## Computed formation energy, density and volume per atom across crystals that contain bromine

The following values of formation energy, density and volume per atom were calculated for 12 crystals that contain bromine with PBE+D3(BJ), using GPAW.

\begin{tabular}{lrrr}
\hline
crystal & formation energy (eV/atom) & density (g/cm³) & volume per atom (Å³) \\
\hline
W4As3Te2Br3 (Pm) & 0.0251 & 9.25 & 21.768 \\
Bi4AsTe2Se2Br (Cm) & -0.2720 & 7.68 & 30.365 \\
CuAuBr2 (P-4m2) & -0.1092 & 7.49 & 23.303 \\
CuAuIBr (P3m1) & -0.1450 & 7.48 & 25.941 \\
GaInBiBr (P6\_3mc) & -0.2462 & 5.91 & 33.231 \\
NaBiAsBr (R3m) & -0.7725 & 5.79 & 27.716 \\
VBiP2Br2 (P-6m2) & -0.3508 & 5.61 & 23.749 \\
Hf2Ti2BrN4Cl3 (Pm) & -1.7073 & 5.20 & 18.479 \\
Cd2AsBr (R3m) & -0.3184 & 5.14 & 30.659 \\
VPBr (P-6m2) & -0.2986 & 5.11 & 17.543 \\
YTaBr7F (P1) & -1.7334 & 4.45 & 31.641 \\
ZrBr4 (P2/c) & -1.6530 & 4.24 & 32.204 \\
\hline
\end{tabular}

The highest density in the table belongs to W4As3Te2Br3, at 9.25 g/cm³. The lowest density belongs to ZrBr4, at 4.24 g/cm³. Crystals with a higher formation energy tend to have a higher density. The tendency does not hold for VPBr and NaBiAsBr. The formation energy of VPBr is higher, -0.2986 eV/atom against -0.7725 eV/atom, but its density, 5.11 g/cm³, is lower than that of NaBiAsBr, 5.79 g/cm³.